All entries in the table come from PBEsol calculations in GPAW and give the bulk modulus, density of states near the Fermi level, volume per atom and formation energy of 7 crystals that contain copper.

| crystal | structure | bulk modulus (GPa) | DOS within 0.2 eV of the Fermi level (states/eV per atom) | volume per atom (Å³) | formation energy (eV/atom) |
|---|---|---|---|---|---|
| In4CuAg | I422 | 74 | 0.4 | 20.357 | -0.027 |
| NbCu | CsCl type | 186 | 0.7 | 14.742 | 0.190 |
| NiCuSe2S2 | P2/m | 99 | 0.5 | 16.718 | -0.217 |
| CuAuSn2 | P-3m1 | 93 | 0.3 | 20.397 | -0.155 |
| CuIr2 | I4/mcm | 282 | 1.4 | 13.465 | 0.448 |
| AlCu2Ag | P-3m1 | 129 | 0.3 | 13.807 | -0.021 |
| Cu2PtW | P4/mmm | 223 | 1.2 | 13.620 | 0.327 |

The bulk modulus is highest for CuIr2, at 282 GPa, and lowest for In4CuAg, at 74 GPa. A higher bulk modulus mostly goes with a smaller volume per atom, though not in every case. Compared with AlCu2Ag, NbCu has a higher bulk modulus (186 GPa versus 129 GPa) and yet a larger volume per atom (14.742 Å³ versus 13.807 Å³).